## A survey of crystals of the Cu3Au type: computed lattice parameters a

The following table reports calculated values of the lattice parameters a for 9 crystals of the Cu3Au type, obtained at the BLYP+D3(BJ) level in VASP. Unlike the other entries, the mean atomic mass is taken from the formula rather than from the calculations.

```
crystal	a (Å)	mean atomic mass (u)
SrMg3	4.80	40
Hf3Au	4.29	183
CdCu3	3.75	76
Fe3W	3.59	88
ScAl3	4.01	31
CoPd3	3.83	95
Tc3Mo	3.88	97
HfH3	3.05	45
Cd3Ir	4.16	132
```

The largest lattice parameter a in the set belongs to SrMg3 (4.80 Å), and the smallest to HfH3 (3.05 Å). Within this table, the mean atomic mass and the lattice parameter a show no clear relation to each other.